Calculated defect formation energy, maximum shift of a host atom and gap between filled and empty levels of sulfur interstitials

We ran PBE+D3(BJ) calculations in the unnamed code for 10 sulfur interstitials and report their defect formation energy, maximum shift of a host atom and gap between filled and empty levels in the following table.

| crystal | crystal structure | defect | defect formation energy (eV) | max. shift of a host atom (Å) | gap between filled and empty levels (eV) |
|---|---|---|---|---|---|
| MoS2 | P6_3/mmc | S interstitial, +0.75% biaxial strain in the (0001) plane, cell of 25 atoms | 4.113 | 0.97 | 0.3 |
| WMoSe2S2 | P-6m2 | S interstitial, cell of 25 atoms | 2.925 | 0.97 | 0.4 |
| WMoS4 | P-3m1 | S interstitial, cell of 49 atoms | 2.267 | 2.40 | 0.4 |
| SnS2 | CdI2 type | S interstitial, +1.6% biaxial strain in the (0001) plane, cell of 28 atoms | 2.086 | 1.49 | 0.5 |
| InS | C2/m | S interstitial, +1% biaxial strain in the (001) plane, cell of 37 atoms | 2.034 | 0.81 | 0.8 |
| W4SeS7 | P3m1 | S interstitial, cell of 49 atoms | 1.776 | 1.55 | 0.5 |
| GaS | R-3m | S interstitial, +2.4% biaxial strain in the (0001) plane, cell of 53 atoms | 1.322 | 1.03 | 0.9 |
| Hf2SeS3 | P3m1 | S interstitial, cell of 25 atoms | 1.217 | 1.04 | 0.6 |
| BiSb3Te3S3 | R3m | S interstitial, cell of 31 atoms | 0.788 | 0.90 | 0.4 |
| Al2SeS | P-6m2 | S interstitial, cell of 73 atoms | −1.212 | 0.74 | 1.3 |

As a rule, the defect formation energy tends to be lower where the gap between filled and empty levels is larger. Against the tendency, the defect formation energy of the S interstitial in InS is higher than that of the S interstitial in BiSb3Te3S3 (2.034 eV against 0.788 eV), even though the S interstitial in InS has the larger gap between filled and empty levels (0.8 eV against 0.4 eV). Of all entries, the S interstitial in Al2SeS has the largest gap between filled and empty levels (1.3 eV), while the S interstitial in MoS2 has the smallest (0.3 eV).

Only neutral defects are considered, and any atom added or removed is exchanged with its pure element.